This table collects PBE+U results for the maximum atomic spin moment and volume per atom of 8 crystals that contain fluorine. I performed the calculations with VASP. I list the mean atomic mass for reference. It follows from the chemical formula rather than from the calculations.

| crystal | max. spin moment of an atom (μB) | mean atomic mass (u) | volume per atom (Å³) |
|---|---|---|---|
| Li8NiO5F (P6_3) | 2.05 | 14 | 9.6 |
| V2O3F (C2/m) | 1.91 | 28 | 11.0 |
| Ca2VO3F (P4/nmm) | 1.81 | 28 | 13.3 |
| RbTiCoF7 (Cmcm) | 2.79 | 33 | 13.9 |
| Sr2MnAlF9 (P2_1) | 4.66 | 33 | 14.4 |
| NaMnSn2F11 (C2/m) | 4.68 | 35 | 14.9 |
| BaSrMn3F10 (C2/m) | 4.67 | 39 | 14.9 |
| Cs3FeNi2F9 (P6_3/mmc) | 3.78 | 50 | 16.3 |

Crystals with a higher mean atomic mass tend to have a larger volume per atom as well. Averaged over the 3 crystals that contain oxygen, the volume per atom is 11.3 Å³. The remaining crystals average 14.9 Å³.